## Crystals of space group Cmmm: minimum direct gap, effective electron mass and volume per atom

The minimum direct gap, effective electron mass and volume per atom given here for 10 crystals of space group Cmmm are results of r2SCAN calculations carried out with VASP 6.6.1.

```
crystal    minimum direct gap (eV)  electron mass (mₑ)  volume per atom (Å³)
TiSiGe2O8                      2.3                 1.4                   9.2
ZrHf2SiO8                      3.2                 1.0                  11.3
VGaO4                          0.7                 0.8                   9.9
Hf3SnO8                        2.7                 0.7                  10.7
La2LuTaO7                      3.5                 0.6                  14.5
Sr2OF2                         3.5                 0.6                  17.0
SrCaZr2O6                      3.9                 0.6                  13.6
BaCaZr2O6                      3.9                 0.5                  14.2
WTeO6                          1.7                 0.4                  14.6
CaZnO2                         2.3                 0.4                  15.2
```

The volume per atom ranges from 9.2 Å³ for TiSiGe2O8 to 17.0 Å³ for Sr2OF2. A tendency is seen for the effective electron mass to be smaller in crystals whose volume per atom is larger. Sr2OF2 does not follow this tendency. Compared with BaCaZr2O6, it has the larger volume per atom (17.0 Å³ against 14.2 Å³), but the larger effective electron mass (0.6 mₑ against 0.5 mₑ).